Computed net spin moments per atom for crystals that contain cobalt

This table gives calculated net spin moments per atom for 9 crystals that contain cobalt. The calculations used PBEsol and were run in GPAW 26.7.0 with local orbitals. Unlike the other columns, the mean atomic mass needs no calculation. The formula gives it.

```json
[
  {"crystal": "CoCu2SnSe4", "structure": "Fmm2", "net moment per atom (μB)": 0.000, "mean atomic mass (u)": 77.6},
  {"crystal": "ZrGaCo2", "structure": "Heusler", "net moment per atom (μB)": 0.233, "mean atomic mass (u)": 69.7},
  {"crystal": "YCo5", "structure": "P6/mmm", "net moment per atom (μB)": 1.130, "mean atomic mass (u)": 63.9},
  {"crystal": "Hf2Co12P7", "structure": "P-6", "net moment per atom (μB)": 0.171, "mean atomic mass (u)": 61.0},
  {"crystal": "Fe5Co3", "structure": "Im-3m", "net moment per atom (μB)": 2.238, "mean atomic mass (u)": 57.0},
  {"crystal": "Ti2Co12P7", "structure": "P-6", "net moment per atom (μB)": 0.204, "mean atomic mass (u)": 48.6},
  {"crystal": "CoS2", "structure": "Pa-3", "net moment per atom (μB)": 0.261, "mean atomic mass (u)": 41.0},
  {"crystal": "Co3TeO6", "structure": "R-3", "net moment per atom (μB)": 0.901, "mean atomic mass (u)": 40.0},
  {"crystal": "Li6CoCl8", "structure": "Fm-3m", "net moment per atom (μB)": 0.200, "mean atomic mass (u)": 25.6}
]
```

By net spin moment per atom, Fe5Co3 comes out on top with 2.238 μB and CoCu2SnSe4 at the bottom with 0.000 μB. In this set, the net spin moment per atom and the mean atomic mass seem to vary independently of each other. Compare Ti2Co12P7 and Li6CoCl8. Their net spin moment per atom is nearly equal, 0.204 μB and 0.200 μB, while their mean atomic mass clearly differs, 48.6 u and 25.6 u.